### Crystals that contain oxygen: maximum zone-centre phonon frequency without LO shift, Debye temperature and elastic constant C13

We calculated maximum zone-centre phonon frequency without LO shift, Debye temperature and elastic constant C13 for 9 crystals that contain oxygen with rigid-ion Morse, running LAMMPS 22 Jul 2025. The values follow.

```
crystal    structure  max. phonon at Γ, no LO shift (cm⁻¹)  elastic Debye temperature (K)  C13 (GPa)
GeO2        P4_2/mnm                                974.57                          809.1     184.37
ZrGeO4       P-42_1m                                990.16                          737.9     158.31
MgSiO3           R-3                                918.61                          733.1      81.87
CaTi2ZnO6     P4/mmm                                771.64                          706.2     114.42
Mn3Co2O5        R-3m                                636.27                          567.7      82.13
CaZnFe4O8        R3m                                829.42                          537.2     130.17
BaCaSn2O6     P4/mmm                                789.65                          524.6      89.29
Nd2TiZnO6     P4/mmm                                759.05                          509.1      92.72
MgO         wurtzite                                611.39                          466.3     103.39
```

A higher maximum zone-centre phonon frequency without LO shift tends to go with a higher Debye temperature, though not without exceptions. The tendency fails for CaZnFe4O8 and CaTi2ZnO6: maximum zone-centre phonon frequency without LO shift 829.42 cm⁻¹ against 771.64 cm⁻¹, Debye temperature 537.2 K against 706.2 K. The crystal with the higher maximum zone-centre phonon frequency without LO shift, CaZnFe4O8, has the lower Debye temperature. The Debye temperature is highest for GeO2 and lowest for MgO.